Calculations with r2SCAN in VASP 6.6.1 provide the distance to the site's neighbours and density of states near the Fermi level of the 10 niobium-doped crystals that contain zirconium compiled below.

| crystal | crystal structure | defect | mean distance to neighbours (Å) | DOS within 0.4 eV of the Fermi level (states/eV per atom) |
|---|---|---|---|---|
| Zr | hcp | Nb-doped, cell of 36 atoms | 3.173 | 1.086 |
| ZrTiCN | P4/mmm | Nb-doped, cell of 32 atoms | 2.280 | 0.323 |
| ZrAl3 | Cu3Au type | Nb-doped, cell of 32 atoms | 2.853 | 0.428 |
| ZrW2 | cubic Laves | Nb-doped, cell of 24 atoms | 2.726 | 0.485 |
| ZrTiSi4 | F222 | Nb-doped, cell of 36 atoms | 2.713 | 0.320 |
| ZrV2 | cubic Laves | Nb-doped, cell of 24 atoms | 3.022 | 1.849 |
| Zr5TiN6 | Pmmm | Nb-doped, cell of 24 atoms | 2.254 | 0.356 |
| Zr3HfN4 | Cmmm | Nb-doped, cell of 32 atoms | 2.299 | 0.317 |
| Zr2HfN3 | P-3m1 | Nb-doped, cell of 24 atoms | 2.309 | 0.328 |
| ZrZn2 | cubic Laves | Nb-doped, cell of 24 atoms | 3.033 | 0.915 |

The lowest density of states near the Fermi level in the table is that of Nb-doped Zr3HfN4 (0.317 states/eV per atom), and the highest density of states near the Fermi level is that of Nb-doped ZrV2 (1.849 states/eV per atom). Across the table, distance to the site's neighbours and density of states near the Fermi level tend to increase together: crystals with a larger distance to the site's neighbours mostly have a higher density of states near the Fermi level. Nb-doped ZrTiSi4 and Nb-doped Zr5TiN6 run counter to this trend. The distance to the site's neighbours is 2.713 Å for Nb-doped ZrTiSi4 and 2.254 Å for Nb-doped Zr5TiN6, whereas the density of states near the Fermi level is 0.320 states/eV per atom and 0.356 states/eV per atom, so that the density of states near the Fermi level of Nb-doped ZrTiSi4 is lower despite its larger distance to the site's neighbours. The mean density of states near the Fermi level is 0.331 states/eV per atom among the 4 crystals that contain nitrogen and 0.847 states/eV per atom among the remainder.